Computed minimum direct gap and ionisation energy for sheets that contain zirconium

The table lists the minimum direct gap and ionisation energy of 7 sheets that contain zirconium, as calculated with LDA in GPAW 26.7.0. The crystal structures had been relaxed beforehand with PBE+D3(BJ).

| crystal | form | minimum direct gap (eV) | ionisation energy (eV) |
|---|---|---|---|
| Zr2Se3S | 2 layers | 0.236 | 5.81 |
| Zr2HfSe6 | single layer | 0.362 | 5.64 |
| ZrGeTe4 | 2 layers | 0.460 | 4.86 |
| ZrHf2Se4S2 | 2 layers | 0.460 | 5.78 |
| ZrHf2Se3S3 | 2 layers | 0.552 | 5.94 |
| ZrHfS4 | 3 layers | 0.862 | 6.49 |
| ZrHf2S6 | 4 layers | 1.438 | 6.47 |

The minimum direct gap ranges from 0.236 eV for Zr2Se3S to 1.438 eV for ZrHf2S6. Where the ionisation energy is higher, the minimum direct gap is usually larger too. An exception is seen for Zr2Se3S and ZrGeTe4: Zr2Se3S has the higher ionisation energy of the two (5.81 eV against 4.86 eV), yet its minimum direct gap is smaller (0.236 eV against 0.460 eV). Values of minimum direct gap of 0.862 eV for ZrHfS4 and 1.438 eV for ZrHf2S6 are found, despite nearly equal values of ionisation energy of 6.49 eV and 6.47 eV.